Here we look at 9 crystals that contain copper. For each one, the table gives the density and volume per atom as calculated with WC using GPAW 26.7.0.

| crystal | density (g/cm³) | volume per atom (Å³) |
|---|---|---|
| TiCu4Pt (F-43m) | 10.871 | 12.66 |
| Cu7Si (Fm-3m) | 8.468 | 11.59 |
| InCuSn (half-Heusler) | 7.810 | 21.06 |
| TlCu2BSe4 (I-4) | 6.603 | 20.69 |
| CuI (wurtzite) | 5.926 | 26.68 |
| CuI (zinc blende) | 5.925 | 26.69 |
| InCuSe2 (P-4m2) | 5.780 | 24.15 |
| CdCu2SiSe4 (I-42m) | 5.493 | 22.05 |
| Cu2ICl (P-4m2) | 5.324 | 22.57 |

Next, compare volume per atom and density. In this table, a larger volume per atom usually goes along with a lower density. Looking closely, CuI (wurtzite) and CdCu2SiSe4 do not fit the pattern. The volume per atom is 26.68 Å³ for CuI (wurtzite) and 22.05 Å³ for CdCu2SiSe4, while the density is 5.926 g/cm³ for CuI (wurtzite) and 5.493 g/cm³ for CdCu2SiSe4, so the density of CuI (wurtzite) is higher. How can CuI (wurtzite) be denser than CdCu2SiSe4 when its atoms take up more room? Its atoms are heavier on average, 95.22 u against 72.93 u. Since density is mean atomic mass over volume per atom, that difference in mass is what decides it. Likewise, comparing CuI (zinc blende) and Cu2ICl shows that the tendency does not always hold. The volume per atom is larger for CuI (zinc blende) (26.69 Å³) than for Cu2ICl (22.57 Å³), but the density is higher for CuI (zinc blende) (5.925 g/cm³) than for Cu2ICl (5.324 g/cm³). CuI (zinc blende) has the larger volume per atom, yet it is the denser of the two. The reason is that its atoms are heavier on average: 95.22 u against 72.36 u for Cu2ICl. Density is mean atomic mass divided by volume per atom, so the heavier atoms of CuI (zinc blende) more than make up for the extra room. Of the crystals listed, 3 contain iodine. Their mean density is 5.725 g/cm³, while the others have a mean of 7.504 g/cm³.